**Calculated distance to the site's neighbours and gap between filled and empty levels for point defects in crystals that contain magnesium**

For 7 point defects in crystals that contain magnesium, the distance to the site's neighbours and gap between filled and empty levels were computed at the r2SCAN level with GPAW. The table gives the results.

| crystal | crystal structure | defect | mean distance to neighbours (Å) | gap between filled and empty levels (eV) |
|---|---|---|---|---|
| KMgF3 | cubic perovskite | Na-doped, cell of 35 atoms | 2.7795 | 8.046 |
| MgO | rock salt | Zn-doped, cell of 32 atoms | 2.1297 | 5.159 |
| MgHgSe2 | P6_3mc | Te-doped, cell of 32 atoms | 2.7584 | 0.691 |
| Mg4Si2GeSnN8 | P1 | Sb-doped, cell of 32 atoms | 2.0735 | 0.071 |
| MgZnO2 | P3m1 | 25% Al | 1.8061 | 0.000 |
| MgZn2Cd3O6 | P3m1 | In-doped, cell of 36 atoms | 2.1013 | 0.000 |
| MgZn2O3 | R3 | In-doped, cell of 24 atoms | 2.1103 | 0.000 |

As the gap between filled and empty levels grows, the distance to the site's neighbours tends to grow with it, though not in every case. Sb-doped Mg4Si2GeSnN8 and In-doped MgZn2O3 go against this tendency. Sb-doped Mg4Si2GeSnN8 has the larger gap between filled and empty levels (0.071 eV against 0.000 eV), yet its distance to the site's neighbours, 2.0735 Å, is smaller than that of In-doped MgZn2O3, 2.1103 Å. The mean gap between filled and empty levels is 0.000 eV for the 3 crystals that contain zinc and 3.492 eV for the remaining ones.